## Defect formation energy and maximum shift of a host atom calculated for hafnium interstitials

The defect formation energy and maximum shift of a host atom of 9 hafnium interstitials, calculated at the MACE-MPA-0 level with MACE 0.3.16, are listed in the table.

```
crystal,crystal structure,defect,defect formation energy (eV),max. shift of a host atom (Å)
HfVN2,P-6m2,"Hf interstitial, cell of 33 atoms",2.8,0.26
ZrHfO4,I4_1/a,"Hf interstitial, cell of 25 atoms",3.8,2.39
ThHf2O6,P-31m,"Hf interstitial, cell of 28 atoms",4.0,0.41
Hf,fcc,"Hf interstitial, cell of 28 atoms",4.3,1.23
Hf3NbO8,Pmm2,"Hf interstitial, cell of 25 atoms",4.5,0.62
Li2HfF6,P-31m,"Hf interstitial, cell of 28 atoms",5.8,3.75
Hf2PN,R-3m,"Hf interstitial, cell of 29 atoms",6.1,0.67
ZrHfCN,R3m,"Hf interstitial, cell of 29 atoms",10.2,1.86
Hf4C3N,Pm-3m,"Hf interstitial, cell of 33 atoms",10.9,0.49
```

Within this table, the maximum shift of a host atom shows no systematic dependence on the defect formation energy. With 10.9 eV, the defect formation energy of the Hf interstitial in Hf4C3N is the highest in the set. The lowest defect formation energy, 2.8 eV, is calculated for the Hf interstitial in HfVN2. A mean defect formation energy of 7.5 eV is found for the 4 crystals that contain nitrogen, and of 4.5 eV for the others.